The values in the table are the density, volume per atom and shear modulus of 11 crystals that contain cobalt, each calculated with EAM in LAMMPS 22 Jul 2025.

| crystal | structure | density (g/cm³) | volume per atom (Å³) | shear modulus (GPa) |
|---|---|---|---|---|
| Al2CoPtMo12 | Fm-3 | 9.433 | 16.1 | 100.4 |
| Ta3Co2WMo3 | R3 | 13.355 | 15.6 | 76.6 |
| Fe2CoNi2Pd3 | Amm2 | 9.835 | 12.8 | 49.7 |
| Co4NiPt2 | C2/m | 13.448 | 12.1 | 56.5 |
| Co9PdPt2 | P4/mmm | 11.847 | 12.0 | 56.4 |
| Co2Ni4PdPt | P2/m | 11.436 | 11.9 | 63.2 |
| CoCu5 | P4/mmm | 8.902 | 11.7 | 51.9 |
| Fe2Co6Ni6PdPt | I4mm | 10.117 | 11.5 | 61.0 |
| CoNi5CuPt | I2_12_12_1 | 11.270 | 11.3 | 73.2 |
| FeCo2Ni3 | P4mm | 8.726 | 11.1 | 67.2 |
| AlCo3 | Cu3Au type | 8.636 | 9.8 | 165.5 |

Knowing the density of a crystal here said little about its shear modulus. The density hardly separated FeCo2Ni3 from AlCo3 (8.726 g/cm³ against 8.636 g/cm³). The shear modulus did, at 67.2 GPa against 165.5 GPa.